### Density, formation energy and mean nearest-neighbour distance across crystals that contain zinc

Here are density, formation energy and mean nearest-neighbour distance for 8 crystals that contain zinc. None of these are measured. They were calculated with PET-MAD-S 1.6 in UPET 0.3.1. Unlike the other columns, the mean atomic mass is not computed. The formula gives it. These calculations do not show whether all of these crystals can be made. Some exist only on paper.

```
crystal	density (g/cm³)	formation energy (eV/atom)	mean atomic mass (u)	mean nearest-neighbour distance (Å)
Mg5ZnSe6 (R3)	3.550	-1.37	55	2.53
ZnAg2SnS4 (I-4)	4.761	-0.52	66	2.40
Zn3HgTe2S2 (P3m1)	5.807	-0.57	90	2.47
ZnPbSe2 (P-4m2)	5.914	-0.56	108	2.61
Mg3Zn2Cd3Se3S5 (Cm)	4.048	-1.12	59	2.44
CaZn2As2 (P-3m1)	5.112	-0.81	64	2.61
Mg3Zn4InPt4 (Pmm2)	10.457	-0.63	102	2.66
Zn3PbTe2Se2 (R3m)	5.606	-0.45	102	2.59
```

As a rule, a higher mean atomic mass comes with a higher formation energy. The rule is not strict. The tendency does not hold for Mg3Zn4InPt4 and ZnAg2SnS4. The mean atomic mass is 102 u for Mg3Zn4InPt4 and 66 u for ZnAg2SnS4. The formation energy is −0.63 eV/atom for Mg3Zn4InPt4 and −0.52 eV/atom for ZnAg2SnS4, so lower for Mg3Zn4InPt4. 3 crystals here contain magnesium. Their mean formation energy is −1.04 eV/atom. For the others, it is −0.58 eV/atom.